## Calculated degree of spin polarisation near the Fermi level, density of states near the Fermi level and maximum atomic spin moment of crystals that contain oxygen

For 12 crystals that contain oxygen, the degree of spin polarisation near the Fermi level, density of states near the Fermi level and maximum atomic spin moment were calculated with LDA (VWN) using FLEUR. The results are given in the table below. Structural relaxation had been carried out beforehand with r2SCAN, and those structures were used without change. The values of mean atomic mass were taken from the formulas and were not part of the computed results.

| crystal | degree of spin polarisation (%) | DOS within 0.2 eV of the Fermi level (states/eV per atom) | mean atomic mass (u) | max. spin moment of an atom (μB) |
|---|---|---|---|---|
| TaRuPb2O6 (P4/mmm) | 8.61 | 0.43 | 79.24 | 0.3 |
| SrRuO3 (I4/mcm) | 9.99 | 0.72 | 47.34 | 0.7 |
| SrCaRu2O6 (P4/mmm) | 12.82 | 0.70 | 42.58 | 0.8 |
| Ba2NbFeO6 (P4/mmm) | 42.44 | 0.27 | 51.94 | 3.3 |
| Sr2TaFeO6 (P4/mmm) | 44.47 | 0.27 | 50.80 | 3.1 |
| NbFePb2O6 (P4/mmm) | 44.55 | 0.32 | 65.91 | 3.1 |
| TaFePb2O6 (P4/mmm) | 47.45 | 0.32 | 74.72 | 3.2 |
| CaCrO2 (P4/mmm) | 49.34 | 0.80 | 31.02 | 2.3 |
| CaMnO2 (P4/mmm) | 53.65 | 0.36 | 31.75 | 3.0 |
| AlRuBi2O6 (R-3) | 78.21 | 0.49 | 64.20 | 0.7 |
| CdCoO2 (P4/mmm) | 95.89 | 1.20 | 50.84 | 2.6 |
| HfVO4 (P4/mmm) | 100.00 | 0.43 | 48.90 | 1.0 |

The data gave no indication that the density of states near the Fermi level and the degree of spin polarisation near the Fermi level were related. The highest degree of spin polarisation near the Fermi level in the set belonged to HfVO4, at 100.00 %, while TaRuPb2O6 had the lowest degree of spin polarisation near the Fermi level, at 8.61 %.